## Worked example: outward shift of the neighbours and maximum shift of a host atom of bismuth vacancies

A table of 13 bismuth vacancies is given below, with the outward shift of the neighbours and maximum shift of a host atom of each. These quantities were computed with PET-OMat-S+D3(BJ), and UPET 0.3.1 was used for the calculations.

```
crystal      crystal structure                                               defect  mean outward shift of neighbours (Å)  max. shift of a host atom (Å)
Bi2SbTe3                  P3m1           Bi vacancy (site 3 of 4), cell of 35 atoms                                 -0.40                            0.4
BiSbTe3                 Pmc2_1           Bi vacancy (site 2 of 2), cell of 39 atoms                                 -0.24                            1.3
Bi3Te2Se                  P3m1           Bi vacancy (site 2 of 6), cell of 35 atoms                                 -0.08                            0.2
Bi2Sb2Te5Se                R3m           Bi vacancy (site 1 of 2), cell of 29 atoms                                 -0.07                            0.2
SnBi2Sb2Te7              P-3m1                         Bi vacancy, cell of 35 atoms                                 -0.03                            0.2
Bi5SbTe6                  P3m1           Bi vacancy (site 2 of 5), cell of 35 atoms                                 -0.03                            0.2
Bi3SbTe6                   R3m           Bi vacancy (site 3 of 3), cell of 29 atoms                                 -0.01                            0.2
Bi4Se3                    R-3m          Bi vacancy (next to 6 Se), cell of 27 atoms                                  0.03                            0.3
BiSbTe2S                    Cm  Bi vacancy (next to 3 S and 3 Te), cell of 29 atoms                                  0.08                            0.4
Bi3TeSe2                  P3m1           Bi vacancy (site 6 of 6), cell of 35 atoms                                  0.09                            0.2
Na3Bi                 P6_3/mmc                         Bi vacancy, cell of 23 atoms                                  0.11                            0.1
BiBrO                   P4/nmm                         Bi vacancy, cell of 23 atoms                                  0.21                            0.2
Bi2Sb2Te3S3                 Cm  Bi vacancy (next to 4 S and 1 Te), cell of 29 atoms                                  0.23                            0.5
```

A clear link between outward shift of the neighbours and maximum shift of a host atom is not apparent in this set of crystals. When the mean outward shift of the neighbours is taken separately, -0.05 Å is obtained for the 10 crystals that contain tellurium and 0.12 Å for the others.